### Calculated elastic constant C12, elastic constant C11, Debye temperature and density for crystals that contain calcium

This entry holds the elastic constant C12, elastic constant C11, Debye temperature and density of 18 crystals that contain calcium, as calculated with MACE-MPA-0 in MACE 0.3.16.

```
crystal            structure  C12 (GPa)  C11 (GPa)  elastic Debye temperature (K)  density (g/cm³)
SrCa3             Cu3Au type         14         18                            176             1.90
K2Ca2SbAs               P4mm         10         47                            214             2.76
CaCu2SnSe4             I-42m         47         60                            159             4.72
Ca2SnPBr3             P4/mmm         14         69                            219             3.68
KCa4AsO3               P-6m2         59         89                            293             2.46
CaAl2PbO6             P4/mmm         94        205                            477             5.97
CaLa2SiO6                R-3         90        224                            421             5.83
CaBiAsO6                P312        120        227                            402             5.69
CaGe2PbO6              Fm-3m        130        258                            551             7.04
CaLaAlO4                I4mm         88        260                            590             5.21
BaCaSn2O6             P4/mmm         87        263                            500             6.04
BaCaHf2O6               P4mm         98        267                            376             7.21
CaSn2PbO6             P4/mmm         87        275                            469             7.06
Ca2AlSbO6              Fm-3m        104        277                            670             4.63
Ca2TiTaO6              Fm-3m         99        342                            538             5.41
CaLaTi2O6              Fm-3m        124        345                            623             5.09
CaHfO3      cubic perovskite         81        350                            512             6.41
SrCaNb2O6             P4/mmm         98        354                            515             5.09
```

Of all entries, Ca2AlSbO6 shows the highest Debye temperature (670 K) and CaCu2SnSe4 the lowest (159 K). In most pairs of crystals, the one with the higher Debye temperature also has the higher elastic constant C11.

For CaAl2PbO6 and BaCaHf2O6 the order is different: CaAl2PbO6 has the higher Debye temperature (477 K versus 376 K), while its elastic constant C11 (205 GPa) is lower than that of BaCaHf2O6 (267 GPa). The 14 crystals that contain oxygen have a mean Debye temperature of 496 K, the others one of 192 K.